### Crystals of space group I-42m: band gap, mean nearest-neighbour distance and density from calculation

For 12 crystals of space group I-42m, the band gap, mean nearest-neighbour distance and density were computed with PBE in CP2K, and the results appear in the table.

```
crystal      band gap (eV)  mean nearest-neighbour distance (Å)  density (g/cm³)
CdCu2SnTe4             0.0                                 2.68             5.69
CrCu2SnS4              0.0                                 2.33             4.21
TiCdCu2Te4             0.2                                 2.66             5.53
TiZnCu2Se4             0.4                                 2.45             5.05
BaSrTa2N2O4            0.5                                 2.21             8.24
ZrZnCu2Se4             0.7                                 2.48             5.19
HfZnCu2Se4             0.9                                 2.47             6.00
CaTi2PbO6              1.8                                 2.10             6.03
SrZr2PbO6              3.3                                 2.23             6.57
SrHf2PbO6              3.5                                 2.20             8.87
KLaZr2O6               3.5                                 2.22             5.36
Zr2HfSnO8              3.6                                 2.06             7.23
```

The series TiZnCu2Se4 0.4 eV, ZrZnCu2Se4 0.7 eV, HfZnCu2Se4 0.9 eV replaced one element by the next one down its group, and the band gap rose with each step. Broadly, the crystals with the larger band gaps were those with the smaller mean nearest-neighbour distances. One exception was ZrZnCu2Se4 compared with CrCu2SnS4. Its band gap was larger, at 0.7 eV versus 0.0 eV, but its mean nearest-neighbour distance, at 2.48 Å, was larger than the 2.33 Å of CrCu2SnS4. Averaged over the 6 crystals that contain copper, the band gap came to 0.4 eV. For the others it was 2.7 eV. Measured band gaps are usually larger than those calculated with PBE. Whether every one of these crystals could be made was not something the calculations could answer. Some were known only on paper.